**Table of band gaps: crystals of four elements**

For 8 crystals of four elements, the band gaps given here were computed at the r2SCAN level using GPAW. The mean atomic mass requires no calculation beyond the chemical formula of each crystal.

| crystal | structure | mean atomic mass (u) | band gap (eV) |
|---|---|---|---|
| ZrTaNbSi6 | P2 | 59.29 | 0.0 |
| AlIn5As4N2 | Pmm2 | 77.40 | 0.0 |
| GaIn2SbAs2 | I-4m2 | 95.16 | 0.0 |
| Ta4VCN4 | Cm | 84.28 | 0.0 |
| Al2In4Sb3P3 | Cm | 80.95 | 0.3 |
| K6Au2Si3Ge5 | Pm | 67.25 | 0.8 |
| Y2ScInN4 | Cmme | 49.20 | 1.2 |
| Ba3Sr5Ti8O24 | P4/mmm | 40.43 | 2.2 |

Taken as a whole, the entries with a higher mean atomic mass show a smaller band gap in most cases. The trend does not hold for Al2In4Sb3P3 and ZrTaNbSi6. Although the mean atomic mass of Al2In4Sb3P3 is higher (80.95 u compared with 59.29 u), its band gap of 0.3 eV is larger than the 0.0 eV of ZrTaNbSi6.

These results do not indicate whether every crystal listed can be made. Some of them exist only on paper.